The density of states near the Fermi level, lattice parameter a and Fermi velocity of 11 crystals with the Heusler structure were calculated with revTPSS. The program was VASP 6.6.1. The results are in the table. The mean atomic mass is not a calculated result. It follows from the formula.

| crystal | DOS within 0.2 eV of the Fermi level (states/eV per atom) | a (Å) | mean Fermi velocity (×10⁵ m/s) | mean atomic mass (u) |
|---|---|---|---|---|
| ScInAg2 | 0.38 | 6.688 | 6.3 | 94 |
| ScCdAg2 | 0.62 | 6.662 | 5.3 | 93 |
| LiGa2Ir | 0.37 | 5.998 | 8.4 | 85 |
| ScAlAg2 | 0.38 | 6.526 | 6.2 | 72 |
| MgScAg2 | 0.67 | 6.676 | 5.2 | 71 |
| TiNi2Sn | 0.64 | 6.041 | 3.2 | 71 |
| LiGa2Pd | 0.22 | 6.066 | 10.8 | 63 |
| LiGa2Rh | 0.36 | 5.979 | 8.6 | 62 |
| LiGa2Ru | 0.41 | 5.972 | 7.1 | 62 |
| TiGaNi2 | 0.82 | 5.808 | 2.8 | 59 |
| TiAlNi2 | 0.84 | 5.830 | 2.9 | 48 |

LiGa2Pd has the highest Fermi velocity in the table, 10.8 ×10⁵ m/s. The lowest Fermi velocity belongs to TiGaNi2, with 2.8 ×10⁵ m/s. Sort the crystals by Fermi velocity. The density of states near the Fermi level then mostly falls. So a higher Fermi velocity tends to mean a lower density of states near the Fermi level. Compare LiGa2Ru and ScAlAg2. The Fermi velocity is higher for LiGa2Ru, 7.1 ×10⁵ m/s against 6.2 ×10⁵ m/s. Still, the density of states near the Fermi level of LiGa2Ru is higher, 0.41 states/eV per atom against 0.38 states/eV per atom. Take the 3 crystals that contain titanium. Their Fermi velocity is 3.0 ×10⁵ m/s on average. The remaining crystals average 7.2 ×10⁵ m/s.